These 6 films with (110) faces are listed with their minimum direct gap, ionisation energy and electron affinity, which we calculated with HSEsol in the unnamed code. The crystal structures were relaxed beforehand with r2SCAN, a different method from the one used here.

\begin{tabular}{lrrrrr}
\hline
crystal & crystal structure & film & minimum direct gap (eV) & ionisation energy (eV) & electron affinity (eV) \\
\hline
K2SiF6(110) & Fm-3m & 11.4 Å & 9.0 & 9.947 & 1.0 \\
ThCl4(110) & I4\_1/amd & 11.9 Å & 5.3 & 9.128 & 3.8 \\
ThSiO4(110) & I4\_1/amd & 10.1 Å & 5.8 & 8.104 & 2.3 \\
InAgSe2(110) & I-42d & 10.9 Å & 1.8 & 6.300 & 4.5 \\
CdGeAs2(110) & I-42d & 16.8 Å & 1.1 & 5.364 & 4.2 \\
LaNiBi(110) & half-Heusler & 4.7 Å & 1.0 & 3.467 & 2.4 \\
\hline
\end{tabular}

- K2SiF6(110) has the highest ionisation energy in the table, 9.947 eV, while LaNiBi(110) has the lowest, 3.467 eV.
- A larger minimum direct gap usually comes with a higher ionisation energy here, with some exceptions.
- ThSiO4(110) breaks this: its minimum direct gap is larger than that of ThCl4(110), 5.8 eV against 5.3 eV, yet its ionisation energy is lower, 8.104 eV against 9.128 eV.